Crystals of four elements and their calculated shear modulus, Debye temperature and elastic constant C33

The entries in the table are the shear modulus, Debye temperature and elastic constant C33 of 8 crystals of four elements, computed with PBEsol in VASP 6.6.1.

| crystal | shear modulus (GPa) | elastic Debye temperature (K) | C33 (GPa) |
|---|---|---|---|
| In4SbAs2P (I-42m) | 25.87 | 235.6 | 76 |
| MgPbSeS (R3m) | 32.61 | 267.7 | 104 |
| Mg2Zn2TeS3 (P3m1) | 19.94 | 275.4 | 106 |
| Al3CuP2Se2 (P-4m2) | 35.49 | 378.3 | 110 |
| Al4Sb2AsP (P3m1) | 32.51 | 332.7 | 132 |
| CaMg2PN (P4/mmm) | 70.43 | 657.9 | 179 |
| Ba2TaSnO6 (P4/mmm) | 80.72 | 439.5 | 207 |
| TiTaCuRu (P4mm) | 73.91 | 351.4 | 262 |

On the whole, the elastic constant C33 is higher where the shear modulus is higher. In4SbAs2P and Mg2Zn2TeS3 go against this trend. In4SbAs2P has the higher shear modulus of the two (25.87 GPa against 19.94 GPa), yet its elastic constant C33, 76 GPa, is lower than that of Mg2Zn2TeS3, 106 GPa.